Table of band gaps for crystals of space group R3

The band gaps given here for 7 crystals of space group R3 are results of HSE06 calculations run in the unnamed plane-wave code. All crystal structures had previously been relaxed using r2SCAN. The mean atomic mass is fixed by the formula of each crystal.

```
crystal    mean atomic mass (u)  band gap (eV)
Cd2SiSnO6                    47           3.34
TaWMoN3                      84           0.00
Fe8Si7Ge                     45           1.40
TaWMoP3                      92           0.00
TaWMoAs3                    114           0.00
AlIn3O6                      47           3.40
ScGa3O6                      35           5.18
```

Averaged over the 3 crystals that contain oxygen, the band gap is 3.97 eV. The remaining crystals average 0.35 eV. As a tendency, the band gap and the mean atomic mass move in opposite directions. An exception appears when AlIn3O6 is compared with Fe8Si7Ge. With a band gap of 3.40 eV against 1.40 eV, AlIn3O6 has the larger band gap, while its mean atomic mass (47 u) is higher than that of Fe8Si7Ge (45 u).